Molybdenum interstitials in crystals that contain sulfur: defect formation energy and maximum shift of a host atom

This section treats 11 molybdenum interstitials in crystals that contain sulfur. The table gives their defect formation energy and maximum shift of a host atom, each computed with rev-vdW-DF2 in VASP 6.6.1.

| crystal | crystal structure | defect | defect formation energy (eV) | max. shift of a host atom (Å) |
|---|---|---|---|---|
| W3MoTe4S4 | P3m1 | Mo interstitial, cell of 37 atoms | 2.4 | 1.0 |
| TiMoS4 | R3m | Mo interstitial, cell of 25 atoms | 0.1 | 0.2 |
| Mo2Se3S | C2/m | Mo interstitial, cell of 25 atoms | 4.9 | 0.2 |
| WMo3S8 | Pmm2 | Mo interstitial, cell of 25 atoms | 2.4 | 1.0 |
| WMoS4 | P-6m2 | Mo interstitial, −1% biaxial strain in the (0001) plane, cell of 25 atoms | 2.7 | 1.0 |
| MoS2 | P6_3/mmc | Mo interstitial, cell of 25 atoms | 5.4 | 1.0 |
| W3MoSe7S | P3m1 | Mo interstitial, cell of 37 atoms | 3.7 | 1.5 |
| WMoSe3S | P3m1 | Mo interstitial, cell of 25 atoms | 2.7 | 1.0 |
| Mo4Te5S3 | Pm | Mo interstitial, cell of 25 atoms | 3.3 | 0.2 |
| W3MoSe6S2 | Cm | Mo interstitial, cell of 25 atoms | 3.6 | 1.0 |
| TaMoTe2S2 | P-6m2 | Mo interstitial, cell of 25 atoms | 1.9 | 1.0 |

The defect formation energy does not follow the maximum shift of a host atom in any evident way here. Throughout, the defects are neutral, and the pure elements serve as the reference for the atoms that are exchanged.